## Calculated band gaps across crystals with the wurtzite structure

Calculations with revPBE in PySCF supply the band gaps of 7 crystals with the wurtzite structure, which the following table sets side by side. Before these calculations, PBEsol relaxes the crystal structures. The mean atomic mass is simple arithmetic on the formula, not an output of the calculations.

| crystal | band gap (eV) | mean atomic mass (u) |
|---|---|---|
| SiC | 2.5 | 20 |
| ZnSe | 1.5 | 72 |
| ZnTe | 1.4 | 96 |
| AgCl | 1.3 | 72 |
| SiGe | 0.5 | 50 |
| HgS | 0.0 | 116 |
| HgTe | 0.0 | 164 |

The table shows an opposing tendency: a higher mean atomic mass usually goes with a smaller band gap. Compare ZnTe with SiGe. The mean atomic mass is higher for ZnTe, 96 u against 50 u, and still the band gap of ZnTe is larger: 1.4 eV against 0.5 eV.